Calculated density and volume per atom for crystals of space group P6_3/mmc

The following table gives density and volume per atom for 9 crystals of space group P6_3/mmc, as calculated by VASP 6.6.1 at the LDA level. The mean atomic mass listed for each crystal follows directly from its formula.

| crystal | density (g/cm³) | volume per atom (Å³) | mean atomic mass (u) |
|---|---|---|---|
| Si | 2.4 | 19.70 | 28.1 |
| Sc2Al | 3.2 | 19.93 | 39.0 |
| K | 1.0 | 64.64 | 39.1 |
| CuF | 5.5 | 12.52 | 41.3 |
| Mn | 8.6 | 10.58 | 54.9 |
| Ni | 9.7 | 10.02 | 58.7 |
| InSe | 5.7 | 28.10 | 96.9 |
| Tc | 11.7 | 13.79 | 97.0 |
| Te | 7.2 | 29.48 | 127.6 |

Crystals with a higher density tend to have a higher mean atomic mass. Mn and InSe do not follow this tendency. The density of Mn is higher (8.6 g/cm³ vs. 5.7 g/cm³), yet its mean atomic mass is lower than that of InSe (54.9 u vs. 96.9 u).

Although InSe has heavier atoms, its volume per atom of 28.10 Å³, compared with 10.58 Å³ for Mn, makes it the less dense of the two. Density: maximum 11.7 g/cm³ for Tc, minimum 1.0 g/cm³ for K.